## Table of band gap and effective hole mass for crystals that contain bromine

Each row of the table is one of 10 crystals that contain bromine. The columns give band gap and effective hole mass, calculated with LDA and the program GPAW.

<table>
<tr><th>crystal</th><th>structure</th><th>band gap (eV)</th><th>hole mass (mₑ)</th></tr>
<tr><td>K2BrCl</td><td>R-3m</td><td>4.5</td><td>1.4</td></tr>
<tr><td>LiScBr4</td><td>Cmmm</td><td>1.9</td><td>1.2</td></tr>
<tr><td>CsPb2Br5</td><td>I4/mcm</td><td>2.8</td><td>1.2</td></tr>
<tr><td>LiInBr4</td><td>Cmmm</td><td>1.5</td><td>1.0</td></tr>
<tr><td>LiAlBr4</td><td>Cmmm</td><td>2.3</td><td>1.0</td></tr>
<tr><td>LiGaBr4</td><td>Cmmm</td><td>1.0</td><td>1.0</td></tr>
<tr><td>BiBrO</td><td>P4/nmm</td><td>2.0</td><td>0.9</td></tr>
<tr><td>MgSn2Br6</td><td>P-31m</td><td>1.5</td><td>0.5</td></tr>
<tr><td>TlBr</td><td>CsCl type</td><td>1.3</td><td>0.3</td></tr>
<tr><td>CsPbBr2Cl</td><td>P4/mmm</td><td>1.1</td><td>0.1</td></tr>
</table>

There is a general trend between the band gap and the effective hole mass. It is not strict, but a larger band gap mostly means a larger effective hole mass. An example against the trend is MgSn2Br6 compared with LiGaBr4. With 1.5 eV against 1.0 eV, MgSn2Br6 has the larger band gap. Its effective hole mass, however, is smaller: 0.5 mₑ against 1.0 mₑ.

Likewise, LiAlBr4 does not follow the tendency when set beside LiScBr4. Its band gap of 2.3 eV is larger than the 1.9 eV of LiScBr4. Its effective hole mass of 1.0 mₑ is nevertheless smaller than the 1.2 mₑ of LiScBr4. Take LiAlBr4 2.3 eV, LiGaBr4 1.0 eV, LiInBr4 1.5 eV. From one member to the next, a single element is replaced by the one below it in its group. The band gap rises at some steps and falls at others. The largest band gap in the table belongs to K2BrCl, at 4.5 eV. The smallest belongs to LiGaBr4, at 1.0 eV.